## Calculated band gaps of crystals that contain zirconium

I run r2SCAN calculations in GPAW for 9 crystals that contain zirconium, and the table shows the resulting band gaps. For the structures, I rely on relaxations done with PBE+D3(BJ) before the present calculations. The mean atomic mass is taken from the formula, not from the calculations.

```
crystal,band gap (eV),mean atomic mass (u)
ZrSnTe4 (P-3m1),0.0,120.06
ZrSnSe4 (P-3m1),0.4,87.64
ZrSnSe2S2 (P-3m1),0.3,72.00
ZrTiSn2Se8 (P2/m),0.0,84.02
ZrHfNbS6 (P3m1),0.0,61.66
ZrHfBr8 (P2),3.1,90.89
ZrWTe2Se2 (P3m1),0.0,114.70
ZrSnS4 (P-3m1),1.1,56.36
ZrHf2Se5S (P3m1),0.5,97.24
```

The mean atomic mass tells you little about the band gap here. The two show no clear link in this table.